For 8 crystals that contain selenium, density and maximum atomic spin moment were computed using PBE+D3(BJ) in VASP 6.6.1, and the results are collected below.

| crystal | structure | density (g/cm³) | max. spin moment of an atom (μB) |
|---|---|---|---|
| MnAlGaSe4 | R3m | 4.78 | 4.02 |
| V2Mo2SeS7 | P3m1 | 4.81 | 0.73 |
| VMo3Se4S4 | P3m1 | 5.91 | 0.77 |
| VSbTe2Se2 | P2/m | 6.38 | 1.24 |
| VInTe2Se2 | P-6m2 | 6.71 | 1.12 |
| Hf3V2Se8S2 | P3m1 | 6.85 | 1.25 |
| MnBi2Te2Se2 | R3m | 7.55 | 4.21 |
| TiPt4Te5Se5 | P3m1 | 9.17 | 0.23 |

The maximum atomic spin moment and the density do not follow each other in any clear way here.